Each row of the table belongs to one of 15 sulfur vacancies in crystals that contain sulfur and gives maximum shift of a host atom and outward shift of the neighbours, calculated with PBE+D3(BJ) in VASP.

| crystal | crystal structure | defect | max. shift of a host atom (Å) | mean outward shift of neighbours (Å) |
|---|---|---|---|---|
| HfS2 | CdI2 type | S vacancy, +3% biaxial strain in the (0001) plane, cell of 26 atoms | 0.3 | 0.34 |
| ZrHfSeS3 | Pm | S vacancy (site 3 of 3), cell of 23 atoms | 0.3 | 0.34 |
| Zr2SeS3 | P-3m1 | S vacancy (site 2 of 3), cell of 35 atoms | 0.4 | 0.34 |
| TiS2 | CdI2 type | S vacancy, cell of 26 atoms | 0.3 | 0.29 |
| TaWS4 | P-3m1 | S vacancy (site 1 of 4), cell of 35 atoms | 0.4 | 0.17 |
| NbSeS | P-6m2 | S vacancy, cell of 23 atoms | 0.4 | 0.16 |
| ZrHfS4 | P-3m1 | S vacancy (next to 3 Hf), cell of 23 atoms | 0.1 | 0.06 |
| Hf3SeS5 | P3m1 | S vacancy (site 2 of 5), cell of 35 atoms | 0.1 | 0.06 |
| Sn2TeS3 | P3m1 | S vacancy (site 2 of 3), cell of 23 atoms | 0.6 | 0.02 |
| WMo3Se5S3 | P3m1 | S vacancy (site 1 of 3), cell of 35 atoms | 0.1 | 0.01 |
| NbWMo2S8 | P3m1 | S vacancy (site 5 of 8), cell of 35 atoms | 0.1 | 0.01 |
| Mo4Se3S5 | P3m1 | S vacancy (site 5 of 5), cell of 35 atoms | 0.1 | 0.00 |
| NbW2MoS8 | Pmm2 | S vacancy (site 4 of 4), cell of 23 atoms | 0.0 | −0.03 |
| W3MoSe5S3 | P3m1 | S vacancy (site 2 of 3), cell of 35 atoms | 0.0 | −0.04 |
| W3MoS8 | Imm2 | S vacancy (site 3 of 4), cell of 23 atoms | 0.1 | −0.04 |

Taking the 6 crystals that contain molybdenum as one group, their mean outward shift of the neighbours is −0.01 Å, against 0.20 Å for the rest. As a rule, a larger maximum shift of a host atom goes with a larger outward shift of the neighbours in this table. Compare the S vacancy in Sn2TeS3 with the S vacancy in HfS2: the S vacancy in Sn2TeS3 has the larger maximum shift of a host atom, 0.6 Å against 0.3 Å, and still its outward shift of the neighbours (0.02 Å) is smaller than that of the S vacancy in HfS2 (0.34 Å). The S vacancy in TaWS4 and the S vacancy in ZrHfSeS3 also go against the tendency. The maximum shift of a host atom of the S vacancy in TaWS4 is larger, 0.4 Å compared with 0.3 Å, but the outward shift of the neighbours of the S vacancy in TaWS4 is smaller, 0.17 Å compared with 0.34 Å.